Screening results: shear modulus, volume per atom, formation energy and density for crystals that contain yttrium

The table below lists the shear modulus, volume per atom, formation energy and density of 10 crystals that contain yttrium, all calculated with MACE-MPA-0+D3(BJ) in MACE.

| crystal | shear modulus (GPa) | volume per atom (Å³) | formation energy (eV/atom) | density (g/cm³) |
|---|---|---|---|---|
| CaY4CdSe8 (F-43m) | 7.9 | 29.39 | -1.7166 | 4.6 |
| YSc2N3 (C2/m) | 149.1 | 12.36 | -1.9934 | 4.9 |
| Y4Cu4SeS3O4 (I4mm) | 36.2 | 15.12 | -2.1137 | 5.8 |
| YIO (P4/nmm) | 19.0 | 23.89 | -3.0282 | 5.4 |
| Y2TaSbO8 (P2) | 65.8 | 12.63 | -3.0559 | 6.7 |
| LaYI2O2 (Imma) | 24.9 | 24.71 | -3.0618 | 5.8 |
| YAlO3 (R-3) | 71.8 | 11.34 | -3.4076 | 4.8 |
| LuY3O6 (R3) | 64.6 | 14.32 | -3.7891 | 6.2 |
| LuYO3 (C2/m) | 57.2 | 13.03 | -3.8051 | 8.0 |
| LuYO3 (P3m1) | 56.8 | 13.01 | -3.8062 | 8.0 |

There is a general tendency for a larger volume per atom to come with a lower shear modulus, with some exceptions. Compare LuY3O6 with LuYO3 (P3m1): the volume per atom is larger for LuY3O6 (14.32 Å³ against 13.01 Å³), while the shear modulus is higher (64.6 GPa against 56.8 GPa). YSc2N3 stands out with the highest shear modulus in the table (149.1 GPa), and CaY4CdSe8 has the lowest shear modulus (7.9 GPa).